The table below gives the surface energy, work function and density of states near the Fermi level of 11 films that contain oxygen. I calculated all values with PBEsol in the unnamed plane-wave code.

```
crystal          crystal structure    film  surface energy (J/m²)  work function (eV)  DOS within 0.2 eV of the Fermi level (states/eV per atom)
Co3Pd2PtO6(100)               C2/m   4.9 Å                  1.841                 4.9                                                        1.1
CoNi2O3(001)                  Immm   4.5 Å                  0.918                 4.8                                                        1.0
Fe2O3(0001)                   R-3c   6.6 Å                  1.446                 4.1                                                        0.8
Sr2Cu3O5(100)                 Cmmm   7.8 Å                  0.949                 4.3                                                        0.8
Rh2WO6(001)               P4_2/mnm   9.0 Å                  1.563                 4.5                                                        0.6
RuO2(001)                   rutile   6.2 Å                  1.955                 4.5                                                        0.6
LaTiO3(100)                   Pnma  11.2 Å                  1.244                 2.7                                                        0.5
Hf2CO(10-10)                  R-3m   4.7 Å                  2.566                 3.9                                                        0.5
Ba2MoO4(001)                I4/mmm  20.2 Å                  0.487                 1.0                                                        0.4
ZrO(10-10)                   P-62m  16.7 Å                  2.383                 3.6                                                        0.4
Y2BiO2(101)                 I4/mmm   3.7 Å                  0.910                 3.5                                                        0.3
```

The work function ranges from 1.0 eV for Ba2MoO4(001) to 4.9 eV for Co3Pd2PtO6(100). The table shows a general trend of larger work functions in crystals with higher densities of states near the Fermi level. The tendency does not hold for Fe2O3(0001) and Rh2WO6(001). The density of states near the Fermi level is 0.8 states/eV per atom for Fe2O3(0001) and 0.6 states/eV per atom for Rh2WO6(001), so it is higher for Fe2O3(0001), whereas the work function of Fe2O3(0001) (4.1 eV) is smaller than that of Rh2WO6(001) (4.5 eV).